Crystals of the CsCl type that contain gold: mean nearest-neighbour distance and density

For 8 crystals of the CsCl type that contain gold, the mean nearest-neighbour distance and density were computed with PET-OMat-S, using UPET 0.3.1. The results are given in the table. No calculation was needed for the mean atomic mass, since it follows from the formula.

\begin{tabular}{lrrr}
\hline
crystal & mean nearest-neighbour distance (Å) & mean atomic mass (u) & density (g/cm³) \\
\hline
HfAu & 2.94 & 187.7 & 15.935 \\
BeAu & 2.56 & 103.0 & 13.170 \\
MnAu & 2.78 & 126.0 & 12.625 \\
InAu & 3.04 & 155.9 & 12.007 \\
ZrAu & 2.97 & 144.1 & 11.858 \\
TiAu & 2.83 & 122.4 & 11.632 \\
YAu & 3.12 & 142.9 & 10.144 \\
NaAu & 3.06 & 110.0 & 8.318 \\
\hline
\end{tabular}

Crystals with a larger mean nearest-neighbour distance mostly have a lower density, though this is a tendency and not a strict rule. Compare HfAu with MnAu. Although HfAu has the larger mean nearest-neighbour distance (2.94 Å versus 2.78 Å), its density of 15.935 g/cm³ is higher than the 12.625 g/cm³ of MnAu. Down the group, the density rises steadily: TiAu 11.632 g/cm³, ZrAu 11.858 g/cm³, HfAu 15.935 g/cm³.